Calculated density of states near the Fermi level and Fermi velocity of crystals that contain nickel

Calculations with optB88-vdW in VASP gave the density of states near the Fermi level and Fermi velocity of 11 crystals that contain nickel. The table below shows the results. Structure relaxation was done earlier, with PBE. Unlike the other values, the mean atomic mass follows directly from the formula.

```
crystal     structure  DOS within 0.2 eV of the Fermi level (states/eV per atom)  mean Fermi velocity (×10⁵ m/s)  mean atomic mass (u)
AlNi             R-3m                                                      0.393                             6.5                    43
InNiCu           P3m1                                                      0.505                             5.9                    79
FeNi           P4/mmm                                                      0.657                             4.5                    57
Fe2NiPt          P2/m                                                      0.905                             3.1                    91
CoNiCu           Fmm2                                                      1.287                             2.5                    60
FeNi        CsCl type                                                      1.577                             2.4                    57
CoNi2Pd         F-43m                                                      1.351                             2.2                    71
FeCoNi2         F-43m                                                      1.173                             2.1                    58
CoNi2Ru         F-43m                                                      1.583                             1.7                    69
MnCoNi2         F-43m                                                      1.559                             1.4                    58
VNiSi    half-Heusler                                                      1.354                             1.3                    46
```

The table shows a tendency. The higher the Fermi velocity, the lower the density of states near the Fermi level, in most cases. The tendency does not hold for FeNi (CsCl type) and FeCoNi2. The Fermi velocity of FeNi (CsCl type) is higher: 2.4 ×10⁵ m/s against 2.1 ×10⁵ m/s. But its density of states near the Fermi level is higher: 1.577 states/eV per atom against 1.173 states/eV per atom. AlNi has the highest Fermi velocity in the table (6.5 ×10⁵ m/s). The lowest belongs to VNiSi (1.3 ×10⁵ m/s). Averaged over the 5 crystals that contain cobalt, the Fermi velocity is 2.0 ×10⁵ m/s. Averaged over the others, it is 4.0 ×10⁵ m/s.